For 8 crystals that contain zirconium, the table gives the density, minimum optical phonon frequency and maximum zone-centre phonon frequency without LO shift. These are calculated values, obtained with LDA in GPAW 26.7.0. Unlike the other columns, the mean atomic mass comes from the formula alone and needs no calculation.

| crystal | structure | mean atomic mass (u) | density (g/cm³) | min. optical phonon at Γ (cm⁻¹) | max. phonon at Γ, no LO shift (cm⁻¹) |
|---|---|---|---|---|---|
| ZrRuSb | half-Heusler | 104.7 | 8.684 | 165 | 189.4 |
| ZrSiC2 | P3m1 | 35.8 | 4.636 | 171 | 774.2 |
| Zr2Cu | I4/mmm | 82.0 | 7.529 | 137 | 220.0 |
| ZrGe2SnO6 | Fm-3m | 45.1 | 5.857 | -271 | 893.0 |
| ZrHfC2 | P4/mmm | 73.4 | 9.991 | 189 | 570.7 |
| ZrAlAu | half-Heusler | 105.1 | 8.760 | 201 | 263.4 |
| ZrHfS4 | P-3m1 | 66.3 | 5.279 | 29 | 344.9 |
| ZrGa3 | Cu3Au type | 75.1 | 7.647 | 124 | 234.5 |

By and large, the mean atomic mass and the density rise together here: where the mean atomic mass is higher, the density is usually higher too. There are exceptions, ZrRuSb among them. Its mean atomic mass (104.7 u) is higher than that of ZrHfC2 (73.4 u), while its density (8.684 g/cm³) is lower than that of ZrHfC2 (9.991 g/cm³). Why is ZrRuSb less dense than ZrHfC2 despite its heavier atoms? Its atoms occupy more space, 20.018 Å³ compared with 12.205 Å³, and density is just mean atomic mass over volume per atom. The density spans a range from 4.636 g/cm³ for ZrSiC2 up to 9.991 g/cm³ for ZrHfC2, which mark the lowest and highest values in the set. Expect measured densities to be a little lower: LDA tends to give volumes slightly smaller than measured. The phonon frequencies below follow the usual convention, with imaginary values printed as negative numbers. Their presence means this form of the structure is not stable.